**Computed substitution energy, change in volume per atom, distance to the site's neighbours and gap between filled and empty levels for niobium-doped crystals that contain oxygen**

The table brings together 6 niobium-doped crystals that contain oxygen and their substitution energy, change in volume per atom, distance to the site's neighbours and gap between filled and empty levels, every figure the result of a calculation with r2SCAN+rVV10, run in the unnamed plane-wave code.

| crystal | crystal structure | defect | substitution energy (eV) | change in volume (%) | mean distance to neighbours (Å) | gap between filled and empty levels (eV) |
|---|---|---|---|---|---|---|
| CaMo2PbO8 | I-4 | Nb-doped, cell of 24 atoms | −0.5 | −3.5 | 1.866 | 0.000 |
| Y2O3 | C2/m | Nb-doped, cell of 30 atoms | 4.6 | −1.5 | 2.298 | 1.068 |
| PbO2 | Pa-3 | Nb-doped, cell of 48 atoms | −7.0 | −0.6 | 2.011 | 0.000 |
| MnSnO3 | R-3 | Nb-doped, cell of 40 atoms | −2.1 | −0.1 | 2.060 | 0.000 |
| LaVO4 | P2_1/c | Nb-doped, cell of 24 atoms | −0.2 | 1.7 | 1.850 | 3.904 |
| Sr3V2O8 | R-3m | Nb-doped, cell of 26 atoms | 0.2 | 2.9 | 1.832 | 4.109 |

Of all the crystals here, Nb-doped Y2O3 has the highest substitution energy, at 4.6 eV, and Nb-doped PbO2 the lowest substitution energy, at −7.0 eV. As a loose trend, the substitution energy is higher in those crystals whose gap between filled and empty levels is larger. The trend is not without exceptions. The gap between filled and empty levels of Nb-doped LaVO4 is larger than that of Nb-doped Y2O3, 3.904 eV compared with 1.068 eV, but the substitution energy of Nb-doped LaVO4 is lower: −0.2 eV against 4.6 eV.